### Calculated band gap and volume per atom of crystals of space group Pn-3m

Calculated band gap and volume per atom are given for 21 crystals of space group Pn-3m. The calculations used r2SCAN and were run in the unnamed code.

| crystal | band gap (eV) | volume per atom (Å³) |
|---|---|---|
| Cd3P2 | 0.0 | 23.8 |
| Mg3P2 | 1.4 | 21.5 |
| Mg3As2 | 1.2 | 23.4 |
| Zn3As2 | 0.0 | 20.1 |
| Li2O | 3.3 | 11.8 |
| Al3GaPt2 | 0.0 | 17.2 |
| SiC2N4 | 4.8 | 20.9 |
| Cd3As2 | 0.0 | 26.0 |
| Hg3As2 | 0.0 | 27.2 |
| Hg2O | 0.0 | 23.1 |
| In2O | 0.0 | 21.1 |
| Ag2O | 0.2 | 17.9 |
| Cu2Se | 1.9 | 23.1 |
| Pt2SiGe3 | 0.0 | 17.6 |
| Zn3P2 | 0.0 | 18.0 |
| Zn3Sb2 | 0.0 | 24.8 |
| Li2S | 3.4 | 23.7 |
| Ag2S | 1.9 | 26.2 |
| Mg3BeC2 | 1.1 | 11.8 |
| Al2NiCu5 | 0.0 | 11.9 |
| Mg3ZnSi2 | 0.0 | 20.1 |

Sorting the crystals by volume per atom gives no systematic ordering of the band gap. The volume per atom of SiC2N4 (20.9 Å³) is close to that of In2O (21.1 Å³), while their band gaps differ markedly: 4.8 eV against 0.0 eV. Along Zn3As2 20.1 Å³, Cd3As2 26.0 Å³, Hg3As2 27.2 Å³, the volume per atom grows from one member to the next.